This table covers 8 crystals of space group P-3m1. It gives their densities of states near the Fermi level, calculated with MS2. The program was GPAW. The atomic positions and cells were relaxed with PBEsol before this step. Unlike the other columns, the mean atomic mass follows from the formula.

| crystal | DOS within 0.2 eV of the Fermi level (states/eV per atom) | mean atomic mass (u) |
|---|---|---|
| Co2W | 0.67 | 100.57 |
| GeSn | 0.23 | 95.67 |
| Hf2TaC3 | 0.22 | 95.66 |
| TaNb2C3 | 0.31 | 67.13 |
| FeCo2 | 0.68 | 57.90 |
| ZrCu2P2 | 0.13 | 56.05 |
| Ti2TaC3 | 0.24 | 52.12 |
| Al2Ga | 0.38 | 41.23 |

No consistent relation between the mean atomic mass and the density of states near the Fermi level appears in this set. Of all entries, FeCo2 has the highest density of states near the Fermi level: 0.68 states/eV per atom. At the other end is ZrCu2P2, with 0.13 states/eV per atom.